## Computed mean nearest-neighbour distance and surface energy for a set of films with (10-10) faces

For each of the 11 films with (10-10) faces below, the mean nearest-neighbour distance and surface energy were calculated with PBEsol, using CP2K 2026.2.

```
crystal	crystal structure	film	mean nearest-neighbour distance (Å)	surface energy (J/m²)
CdPbSe2(10-10)	P6_3mc	3.7 Å	2.6659	0.291
Sr(10-10)	hcp	10.8 Å	4.1822	0.383
NiAs(10-10)	NiAs type	12.7 Å	2.3979	1.050
RhPb(10-10)	P6/mmm	16.4 Å	2.7790	1.174
Sc5AlN6(10-10)	P31m	5.4 Å	2.0166	1.558
WN(10-10)	wurtzite	7.5 Å	1.9668	1.672
VP(10-10)	NiAs type	8.0 Å	2.3266	1.954
YAl2N3(10-10)	P-3m1	13.4 Å	1.9491	2.463
NbN(10-10)	NiAs type	10.2 Å	2.1627	2.631
Nb2CN(10-10)	P-3m1	10.4 Å	2.1666	2.667
WB2(10-10)	P6_3/mmc	10.1 Å	1.9025	3.562
```

As a rule, though not always, a larger mean nearest-neighbour distance comes with a lower surface energy. Compare Nb2CN(10-10) and WN(10-10): the mean nearest-neighbour distance is larger for Nb2CN(10-10) (2.1666 Å as opposed to 1.9668 Å), yet the surface energy of Nb2CN(10-10) is higher, at 2.667 J/m² against 1.672 J/m². WB2(10-10) has the highest surface energy in the table, at 3.562 J/m², while CdPbSe2(10-10) has the lowest, at 0.291 J/m².